This table covers 16 crystals of two elements. For each, the formation energy and elastic constant C13 were computed with PET-OMat-S+D3(BJ). UPET 0.3.1 was used.

```json
[
  {"crystal": "HfS2", "structure": "CdI2 type", "formation energy (eV/atom)": -1.71, "C13 (GPa)": 10.23},
  {"crystal": "AlN", "structure": "wurtzite", "formation energy (eV/atom)": -1.56, "C13 (GPa)": 91.64},
  {"crystal": "Si3N4", "structure": "P6_3/m", "formation energy (eV/atom)": -1.28, "C13 (GPa)": 112.90},
  {"crystal": "MoSe2", "structure": "P6_3/mmc", "formation energy (eV/atom)": -0.68, "C13 (GPa)": 16.34},
  {"crystal": "Mg3P2", "structure": "P-3m1", "formation energy (eV/atom)": -0.67, "C13 (GPa)": 38.47},
  {"crystal": "SnS2", "structure": "CdI2 type", "formation energy (eV/atom)": -0.55, "C13 (GPa)": 14.89},
  {"crystal": "InSe", "structure": "P6_3/mmc", "formation energy (eV/atom)": -0.49, "C13 (GPa)": 13.05},
  {"crystal": "Bi2Se3", "structure": "R-3m", "formation energy (eV/atom)": -0.39, "C13 (GPa)": 25.61},
  {"crystal": "ZnTe", "structure": "wurtzite", "formation energy (eV/atom)": -0.39, "C13 (GPa)": 26.39},
  {"crystal": "Sc4C3", "structure": "R-3m", "formation energy (eV/atom)": -0.38, "C13 (GPa)": 86.44},
  {"crystal": "CdTe", "structure": "wurtzite", "formation energy (eV/atom)": -0.35, "C13 (GPa)": 27.88},
  {"crystal": "Mg3Sb2", "structure": "P-3m1", "formation energy (eV/atom)": -0.34, "C13 (GPa)": 29.91},
  {"crystal": "Bi2Te3", "structure": "R-3m", "formation energy (eV/atom)": -0.22, "C13 (GPa)": 33.79},
  {"crystal": "Ga2Te5", "structure": "I4/m", "formation energy (eV/atom)": -0.22, "C13 (GPa)": 12.07},
  {"crystal": "Ge3N4", "structure": "P6_3/m", "formation energy (eV/atom)": -0.20, "C13 (GPa)": 84.93},
  {"crystal": "CdP2", "structure": "I4_122", "formation energy (eV/atom)": -0.07, "C13 (GPa)": 39.98}
]
```

Between elastic constant C13 and formation energy, no clear connection appears in this table. Averaged over the 3 crystals that contain nitrogen, the elastic constant C13 is 96.49 GPa. Averaged over the others, it is 28.85 GPa.